Below you'll find 13 crystals of space group P-42m with their formation energy, band gap and lattice parameter a. These are calculated values. The method was LAK, run in VASP 6.6.1.

```json
[
  {"crystal": "Ga4Sb2AsP", "formation energy (eV/atom)": -0.3470, "band gap (eV)": 0.4, "a (Å)": 5.9410},
  {"crystal": "In4SbAsP2", "formation energy (eV/atom)": -0.3868, "band gap (eV)": 0.3, "a (Å)": 6.1995},
  {"crystal": "Ga4SbAs2P", "formation energy (eV/atom)": -0.4130, "band gap (eV)": 0.7, "a (Å)": 5.8322},
  {"crystal": "LiTaCu2Te4", "formation energy (eV/atom)": -0.4939, "band gap (eV)": 1.3, "a (Å)": 6.0694},
  {"crystal": "LiTaCu2Se4", "formation energy (eV/atom)": -0.8198, "band gap (eV)": 1.8, "a (Å)": 5.7564},
  {"crystal": "LiVCu2S4", "formation energy (eV/atom)": -0.9824, "band gap (eV)": 1.2, "a (Å)": 5.4452},
  {"crystal": "LiTaCu2S4", "formation energy (eV/atom)": -1.0207, "band gap (eV)": 2.1, "a (Å)": 5.5788},
  {"crystal": "Li2VCuS4", "formation energy (eV/atom)": -1.1561, "band gap (eV)": 1.5, "a (Å)": 5.9243},
  {"crystal": "ZrHf2GeO8", "formation energy (eV/atom)": -3.3972, "band gap (eV)": 4.4, "a (Å)": 5.0674},
  {"crystal": "ZrHf2MoO8", "formation energy (eV/atom)": -3.4234, "band gap (eV)": 2.1, "a (Å)": 5.0853},
  {"crystal": "ZrHf2NbO8", "formation energy (eV/atom)": -3.5209, "band gap (eV)": 0.0, "a (Å)": 5.0988},
  {"crystal": "ZrHf2SiO8", "formation energy (eV/atom)": -3.6455, "band gap (eV)": 4.3, "a (Å)": 5.0211},
  {"crystal": "ZrHf2TiO8", "formation energy (eV/atom)": -3.7451, "band gap (eV)": 3.9, "a (Å)": 5.0747}
]
```

The largest lattice parameter a belongs to In4SbAsP2, with 6.1995 Å. The smallest belongs to ZrHf2SiO8, with 5.0211 Å. Crystals with a larger lattice parameter a mostly have a higher formation energy as well. It is a tendency, not a strict rule. Li2VCuS4 and LiTaCu2Se4 go against this. Li2VCuS4 has the larger lattice parameter a, 5.9243 Å against 5.7564 Å. Yet its formation energy is lower, −1.1561 eV/atom against −0.8198 eV/atom. Averaged over the 5 crystals that contain zirconium, the lattice parameter a is 5.0695 Å. For the rest it is 5.8434 Å. In the series LiTaCu2S4 5.5788 Å, LiTaCu2Se4 5.7564 Å, LiTaCu2Te4 6.0694 Å, one element moves down its group. Each step raises the lattice parameter a.